## Density, formation energy and mean nearest-neighbour distance of crystals of space group P1

For 11 crystals of space group P1, the density, formation energy and mean nearest-neighbour distance were calculated with PET-OMat-S using UPET 0.3.1, and the results are collected below. Keep in mind that the mean atomic mass comes straight from the formula, not from the calculations.

\begin{tabular}{lrrrr}
\hline
crystal & density (g/cm³) & mean atomic mass (u) & formation energy (eV/atom) & mean nearest-neighbour distance (Å) \\
\hline
Mg4Si2GeSnN8 & 3.96 & 28.55 & -0.8588 & 1.8669 \\
YZn2InSi2N6 & 5.29 & 39.56 & -0.7924 & 1.8692 \\
Al3In5N8 & 5.78 & 47.94 & -0.4835 & 1.9889 \\
Si3GeSnC & 4.17 & 47.93 & 0.2326 & 2.0615 \\
Si6Ge3Sn2C & 4.17 & 52.99 & 0.1981 & 2.2418 \\
Si8Ge3Sn & 3.49 & 46.77 & 0.0441 & 2.3950 \\
HfMn3Fe3Si5Ge & 7.25 & 55.68 & -0.4519 & 2.4285 \\
ZnCu2SnTe3S & 5.60 & 90.76 & -0.2741 & 2.4542 \\
Hf2Sn2TeSe4S3 & 4.56 & 94.51 & -0.6460 & 2.4844 \\
Zn2HgTe3 & 6.90 & 119.02 & -0.2440 & 2.6950 \\
SiPb11 & 10.23 & 192.27 & 0.1033 & 3.2744 \\
\hline
\end{tabular}

- SiPb11 has the highest density in the table, at 10.23 g/cm³, and Si8Ge3Sn the lowest, at 3.49 g/cm³.
- The mean atomic mass mostly rises along with the density.
- It does not hold for Al3In5N8 and Hf2Sn2TeSe4S3. Here the crystal with the higher density, Al3In5N8 (5.78 g/cm³ against 4.56 g/cm³), is also the one whose mean atomic mass is lower (47.94 u against 94.51 u).
- Hf2Sn2TeSe4S3 is the less dense of the two even though its atoms are heavier. The reason is that they take up more room: 34.44 Å³ per atom against 13.79 Å³ for Al3In5N8. Since density is mean atomic mass over volume per atom, the extra volume more than offsets the extra mass.
- Splitting the table helps here: 6 crystals contain tin, with a mean density of 4.33 g/cm³, against 7.09 g/cm³ for the others.

Whether all of these crystals can be made is not something these calculations show. A few of them exist only on paper.